Table of minimum direct gaps: crystals that contain carbon

The table lists minimum direct gaps for 13 crystals that contain carbon, calculated with GLLB-SC in GPAW. The geometries come from an earlier relaxation with PBE. Mean atomic masses are fixed by the formulas and need no calculation.

| crystal | structure | mean atomic mass (u) | minimum direct gap (eV) |
|---|---|---|---|
| CO2 | P4_12_12 | 14.7 | 10.5 |
| SiGeC14 | Imm2 | 16.8 | 2.3 |
| SiC | zinc blende | 20.0 | 5.6 |
| Si5GeC6 | P3m1 | 23.8 | 4.3 |
| Si7SnC8 | P3m1 | 25.7 | 3.1 |
| Si9C | I-4 | 26.5 | 1.7 |
| HfSi7C8 | P3m1 | 29.4 | 2.0 |
| ZrSiC2 | Cm | 35.8 | 0.8 |
| Ga2CS | R3m | 45.9 | 1.8 |
| Si2PbC3 | Imm2 | 49.9 | 1.6 |
| Rb4Si2GeCS2 | Cm | 54.7 | 2.7 |
| SnC | zinc blende | 65.4 | 1.0 |
| HfC | P6_3mc | 95.3 | 1.9 |

Crystals with a higher mean atomic mass mostly have a smaller minimum direct gap. Rb4Si2GeCS2 and Si9C break the pattern. The mean atomic mass of Rb4Si2GeCS2 is higher (54.7 u against 26.5 u), but its minimum direct gap is larger (2.7 eV against 1.7 eV).